Calculated volume per atom, lattice parameter c and density of states near the Fermi level for crystals of space group Pmm2 that contain iridium

Below are the volume per atom, lattice parameter c and density of states near the Fermi level of 8 crystals of space group Pmm2 that contain iridium. All values were calculated with PBE in ABINIT.

```
crystal,volume per atom (Å³),c (Å),DOS within 0.2 eV of the Fermi level (states/eV per atom)
Co3Ir,11.95,4.432,1.09
IrRu3,13.95,4.734,0.86
PtIrRuW,14.85,4.837,0.88
PtIrWMo,15.23,4.898,0.52
NbPtIrW,15.76,4.928,0.70
TaPtIrW,15.79,4.929,0.69
IrMo3,15.47,4.946,1.06
Ag2AuIr,16.88,4.956,0.75
```

The lattice parameter c and the volume per atom tend to rise together: a larger lattice parameter c usually goes with a larger volume per atom. The tendency does not hold for IrMo3 and NbPtIrW. Although the lattice parameter c of IrMo3 is larger (4.946 Å against 4.928 Å), its volume per atom is smaller (15.47 Å³ against 15.76 Å³). The lattice parameter c of Ag2AuIr, 4.956 Å, is the largest value in the table, and that of Co3Ir, 4.432 Å, is the smallest.